# Computed minimum optical phonon frequency, maximum zone-centre phonon frequency without LO shift and density across crystals that contain cadmium

Here we look at 10 crystals that contain cadmium. Their minimum optical phonon frequency, maximum zone-centre phonon frequency without LO shift and density were calculated in VASP 6.6.1 with PBE, and the table below shows the results.

| crystal | structure | min. optical phonon at Γ (cm⁻¹) | max. phonon at Γ, no LO shift (cm⁻¹) | density (g/cm³) |
|---|---|---|---|---|
| ZnCd3 | Cu3Au type | 53.48 | 121 | 7.948 |
| MgCd3 | P6_3/mmc | 51.50 | 181 | 6.856 |
| CdHgTeS | R3m | 22.47 | 241 | 6.243 |
| MgCd2 | cubic Laves | -36.94 | 213 | 6.025 |
| MgZn3Cd2O6 | C222 | 77.57 | 520 | 5.444 |
| Cd4Te2SeS | Pm | 28.91 | 242 | 5.299 |
| Zn3CdSe4 | P3m1 | 32.64 | 224 | 5.167 |
| Cd3SeS2 | P3m1 | 31.17 | 278 | 4.871 |
| MgCd2Se3 | P3m1 | 30.37 | 279 | 4.663 |
| Li2CdSiS4 | I-4 | 87.82 | 488 | 2.759 |

The density ranges from 2.759 g/cm³ for Li2CdSiS4 up to 7.948 g/cm³ for ZnCd3. As a rule, though not without exceptions, the crystals whose maximum zone-centre phonon frequency without LO shift is higher are those whose density is lower. Not every pair follows the trend. Compare MgZn3Cd2O6 and Cd3SeS2: the maximum zone-centre phonon frequency without LO shift is 520 cm⁻¹ for MgZn3Cd2O6 and 278 cm⁻¹ for Cd3SeS2, while the density is 5.444 g/cm³ and 4.871 g/cm³, so here the density is higher for the crystal whose maximum zone-centre phonon frequency without LO shift is higher. The 4 crystals that contain sulfur have a mean density of 4.793 g/cm³, while the others average 6.017 g/cm³. Because PBE usually gives volumes slightly larger than measured ones, the densities it yields are slightly too low. Where the table gives a negative phonon frequency, the frequency is in fact imaginary, and we take this as a sign that the structure is not stable as it stands.